Calculated values of minimum optical phonon frequency, elastic constant C11, minimum direct gap and maximum zone-centre phonon frequency without LO shift follow for 16 crystals of three elements. Method: PW91. Program: SIESTA.

```json
[
  {"crystal": "HfNiSi (half-Heusler)", "min. optical phonon at Γ (cm⁻¹)": 233.3, "C11 (GPa)": 274, "minimum direct gap (eV)": 1.18, "max. phonon at Γ, no LO shift (cm⁻¹)": 307.16},
  {"crystal": "ScAlO3 (R3c)", "min. optical phonon at Γ (cm⁻¹)": 231.1, "C11 (GPa)": 367, "minimum direct gap (eV)": 4.79, "max. phonon at Γ, no LO shift (cm⁻¹)": 681.80},
  {"crystal": "YGaN2 (P-4m2)", "min. optical phonon at Γ (cm⁻¹)": 159.4, "C11 (GPa)": 202, "minimum direct gap (eV)": 1.66, "max. phonon at Γ, no LO shift (cm⁻¹)": 578.19},
  {"crystal": "Si2SnC3 (P3m1)", "min. optical phonon at Γ (cm⁻¹)": 134.5, "C11 (GPa)": 366, "minimum direct gap (eV)": 2.46, "max. phonon at Γ, no LO shift (cm⁻¹)": 851.44},
  {"crystal": "ScInN2 (R-3m)", "min. optical phonon at Γ (cm⁻¹)": 134.1, "C11 (GPa)": 357, "minimum direct gap (eV)": 2.18, "max. phonon at Γ, no LO shift (cm⁻¹)": 564.03},
  {"crystal": "ScInO3 (R3c)", "min. optical phonon at Γ (cm⁻¹)": 130.9, "C11 (GPa)": 275, "minimum direct gap (eV)": 2.53, "max. phonon at Γ, no LO shift (cm⁻¹)": 611.69},
  {"crystal": "Y2InN3 (P-3m1)", "min. optical phonon at Γ (cm⁻¹)": 88.8, "C11 (GPa)": 300, "minimum direct gap (eV)": 1.94, "max. phonon at Γ, no LO shift (cm⁻¹)": 546.81},
  {"crystal": "CaGa2Se4 (I-4)", "min. optical phonon at Γ (cm⁻¹)": 71.3, "C11 (GPa)": 64, "minimum direct gap (eV)": 2.27, "max. phonon at Γ, no LO shift (cm⁻¹)": 255.32},
  {"crystal": "KAgCl2 (P-3m1)", "min. optical phonon at Γ (cm⁻¹)": 62.6, "C11 (GPa)": 38, "minimum direct gap (eV)": 2.84, "max. phonon at Γ, no LO shift (cm⁻¹)": 172.98},
  {"crystal": "LiBiTe2 (R-3m)", "min. optical phonon at Γ (cm⁻¹)": 55.0, "C11 (GPa)": 64, "minimum direct gap (eV)": 1.08, "max. phonon at Γ, no LO shift (cm⁻¹)": 211.03},
  {"crystal": "RbAgCl2 (P-3m1)", "min. optical phonon at Γ (cm⁻¹)": 48.8, "C11 (GPa)": 36, "minimum direct gap (eV)": 2.74, "max. phonon at Γ, no LO shift (cm⁻¹)": 170.87},
  {"crystal": "Na3CuI4 (P-43m)", "min. optical phonon at Γ (cm⁻¹)": 20.4, "C11 (GPa)": 20, "minimum direct gap (eV)": 2.36, "max. phonon at Γ, no LO shift (cm⁻¹)": 172.69},
  {"crystal": "Na3BrCl2 (P-6m2)", "min. optical phonon at Γ (cm⁻¹)": 19.0, "C11 (GPa)": 39, "minimum direct gap (eV)": 3.99, "max. phonon at Γ, no LO shift (cm⁻¹)": 241.18},
  {"crystal": "KBaI3 (P4/mbm)", "min. optical phonon at Γ (cm⁻¹)": -37.2, "C11 (GPa)": 16, "minimum direct gap (eV)": 3.48, "max. phonon at Γ, no LO shift (cm⁻¹)": 124.91},
  {"crystal": "AlInO3 (R-3c)", "min. optical phonon at Γ (cm⁻¹)": -114.5, "C11 (GPa)": 348, "minimum direct gap (eV)": 1.87, "max. phonon at Γ, no LO shift (cm⁻¹)": 693.49},
  {"crystal": "BaTiO3 (cubic perovskite)", "min. optical phonon at Γ (cm⁻¹)": -226.4, "C11 (GPa)": 291, "minimum direct gap (eV)": 1.89, "max. phonon at Γ, no LO shift (cm⁻¹)": 466.70}
]
```

The elastic constant C11 of ScAlO3 is the highest in the set (367 GPa). The elastic constant C11 of KBaI3 is the lowest (16 GPa). The trend is positive. Crystals whose elastic constant C11 is higher usually show a higher maximum zone-centre phonon frequency without LO shift. An exception: BaTiO3 has a higher elastic constant C11 than YGaN2 (291 GPa, 202 GPa), but a lower maximum zone-centre phonon frequency without LO shift (466.70 cm⁻¹, 578.19 cm⁻¹).

The table lists imaginary frequencies as negative numbers. If one appears, the structure is not stable in this form.